The table below lists the minimum direct gap and effective electron mass of 8 crystals that contain zinc, calculated with WC in SIESTA. The geometries were taken from an earlier relaxation with r2SCAN.

\begin{tabular}{lrr}
\hline
crystal & minimum direct gap (eV) & electron mass (mₑ) \\
\hline
Ba3Ta2ZnO9 (P-3m1) & 3.55 & 0.78 \\
Mg4ZnO5 (C2/m) & 3.98 & 0.32 \\
ZnCdSiGeO6 (R3) & 2.64 & 0.25 \\
Zn3HgS4 (P3m1) & 0.82 & 0.13 \\
Zn5Te4Se (R3m) & 0.82 & 0.09 \\
MgZn4Te5 (R3m) & 1.35 & 0.09 \\
Zn4TeSe3 (P3m1) & 0.58 & 0.09 \\
ZnIn4P4S (R3m) & 0.58 & 0.06 \\
\hline
\end{tabular}

The largest effective electron mass in the table belongs to Ba3Ta2ZnO9, with 0.78 mₑ. At the other end of the range lies ZnIn4P4S, with 0.06 mₑ. For most pairs of crystals in the table, the one with the larger effective electron mass also has the larger minimum direct gap.

Zn3HgS4 and MgZn4Te5 go against this tendency. Zn3HgS4 has the larger effective electron mass of the two (0.13 mₑ against 0.09 mₑ). Yet its minimum direct gap is smaller: 0.82 eV against 1.35 eV. Averaged over the 3 crystals that contain oxygen, the effective electron mass is 0.45 mₑ. The remaining crystals average 0.09 mₑ.